Calculations with PBE in VASP supplied the volume per atom and density of states near the Fermi level of the 11 crystals of space group Pmm2 shown in the table.

```
crystal     volume per atom (Å³)  DOS within 0.2 eV of the Fermi level (states/eV per atom)
TiNbCo2                   13.719                                                       0.97
In2B2AsN3                 14.008                                                       0.18
Ti2NbVSi4                 14.624                                                       0.63
TiNbW2Si4                 15.267                                                       0.46
ZrTa3Si4                  16.620                                                       0.47
Cu3Ag3Sn2                 17.154                                                       0.29
NiCuAg4Sb2                17.916                                                       0.36
In3Cu4Sn                  18.381                                                       0.33
Zr2TeN                    18.478                                                       0.58
Ca2Li2SbAs                23.870                                                       0.19
MgCuPI                    26.465                                                       0.50
```

The table shows no clear relation between the density of states near the Fermi level and the volume per atom.